# Table of mean nearest-neighbour distance, formation energy and density, crystals that contain gold

The table holds calculated mean nearest-neighbour distance, formation energy and density of 9 crystals that contain gold. Method: PBE. Program: VASP. The column for mean atomic mass is not a result of the calculations. It is taken from the formula.

| crystal | mean atomic mass (u) | mean nearest-neighbour distance (Å) | formation energy (eV/atom) | density (g/cm³) |
|---|---|---|---|---|
| Sc2TaNbAgAu (Cm) | 111.4 | 2.9627 | −0.09 | 9.60 |
| AuBiTeSe (R3m) | 153.1 | 2.9316 | −0.11 | 9.47 |
| Ag3Au3Sn2 (Amm2) | 144.0 | 2.9267 | −0.05 | 12.22 |
| InAu2BiSb2 (R3m) | 160.2 | 2.8916 | −0.05 | 9.75 |
| ScAuGe (P4_222) | 104.9 | 2.7752 | −0.31 | 7.91 |
| Mg3GaAu3Sb (R3m) | 106.9 | 2.7425 | −0.31 | 8.53 |
| NiAu2Pd (P4/mmm) | 139.8 | 2.7139 | 0.00 | 15.00 |
| Ti2CoAuP2 (Pmn2_1) | 68.9 | 2.4248 | −0.69 | 8.03 |
| AlAuO3 (C2/c) | 54.4 | 1.9448 | −1.34 | 7.56 |

The density is highest for NiAu2Pd (15.00 g/cm³) and lowest for AlAuO3 (7.56 g/cm³). A higher density mostly goes with a higher formation energy. Ti2CoAuP2 and ScAuGe break the trend. The density is higher for Ti2CoAuP2 (8.03 g/cm³) than for ScAuGe (7.91 g/cm³). The formation energy is lower for Ti2CoAuP2 (−0.69 eV/atom) than for ScAuGe (−0.31 eV/atom).